## Minimum direct gaps for crystals of space group Pmm2: calculated values

For 6 crystals of space group Pmm2, the minimum direct gaps were calculated with HSE06+D3(BJ), using the unnamed code, and are collected in the following table. The crystal structures had been relaxed with PBE before these calculations were made. Unlike the other columns, the mean atomic mass follows from the formula and not from the calculations.

```
crystal	mean atomic mass (u)	minimum direct gap (eV)
Hf3TiO8	59.28	4.3
Zr3SiO8	35.81	4.4
Hf3TiS8	69.98	2.0
Hf3TiSe8	101.26	1.3
Zr3TiO8	37.46	4.3
Zr3HfO8	48.35	5.9
```

- Of all crystals listed, Zr3HfO8 has the largest minimum direct gap, at 5.9 eV, and Hf3TiSe8 the smallest, at 1.3 eV.
- A tendency can be seen for the minimum direct gap to be smaller where the mean atomic mass is higher.
- Against this tendency, Zr3HfO8 has a higher mean atomic mass than Zr3SiO8 (48.35 u against 35.81 u) and still a larger minimum direct gap (5.9 eV against 4.4 eV).
- When one element is exchanged for heavier members of the same group, as in Hf3TiO8 4.3 eV, Hf3TiS8 2.0 eV, Hf3TiSe8 1.3 eV, the minimum direct gap falls at each step.
- For the 3 crystals that contain zirconium, the mean minimum direct gap is 4.9 eV. For the remaining ones, it is 2.5 eV.